### Computed band gaps of crystals that contain oxygen

Below you find the band gaps for 11 crystals that contain oxygen. The numbers are calculated values. We used PBEsol in SIESTA 5.4.2. Before these calculations, the structures had been relaxed with r2SCAN. The mean atomic mass is not a calculated result. It follows from the formula.

| crystal | structure | mean atomic mass (u) | band gap (eV) |
|---|---|---|---|
| ZnPt3O6 | Cmmm | 74.66 | 0.25 |
| TaNO | C2/m | 70.32 | 2.15 |
| Ba2WMoO6 | Fm-3m | 65.04 | 0.00 |
| Hf2WGeO8 | P2 | 61.79 | 0.98 |
| TiAlBi2O6 | Fm-3m | 58.88 | 0.00 |
| In6WO12 | R-3 | 56.04 | 1.87 |
| SrAl2PbO6 | P4/mmm | 44.48 | 0.00 |
| ZnCuO2 | P3m1 | 40.23 | 0.00 |
| Ca12Si3SnO4 | Im-3m | 37.39 | 0.00 |
| MgZn4O5 | C2/m | 36.58 | 1.52 |
| MgGa2O4 | Imma | 32.54 | 2.63 |

In this table, the band gap and the mean atomic mass show no clear relation.